Here we look at 8 crystals with the rock-salt structure that contain arsenic. For each one, the elastic constant C12, transverse speed of sound and lattice parameter a were calculated with MACE-MPA-0, using MACE 0.3.16.

| crystal | C12 (GPa) | transverse speed of sound (km/s) | a (Å) |
|---|---|---|---|
| AsTe | 11 | 2.0 | 5.91 |
| TiAs | 18 | 3.5 | 5.14 |
| LaAs | 20 | 2.7 | 6.20 |
| YAs | 29 | 3.0 | 5.84 |
| ScAs | 32 | 3.4 | 5.49 |
| InAs | 33 | 2.0 | 5.72 |
| AlAs | 47 | 2.9 | 5.28 |
| BAs | 78 | 3.8 | 4.67 |

Look at ScAs 3.4 km/s, YAs 3.0 km/s, LaAs 2.7 km/s. Here one element is replaced by the next one down its group each time, and the transverse speed of sound goes down with every step. There is a tendency here: the larger the lattice parameter a, the lower the transverse speed of sound. It does not hold for every pair. Compare LaAs with InAs. Although LaAs has the larger lattice parameter a of the two (6.20 Å and 5.72 Å), its transverse speed of sound of 2.7 km/s is higher than the 2.0 km/s of InAs.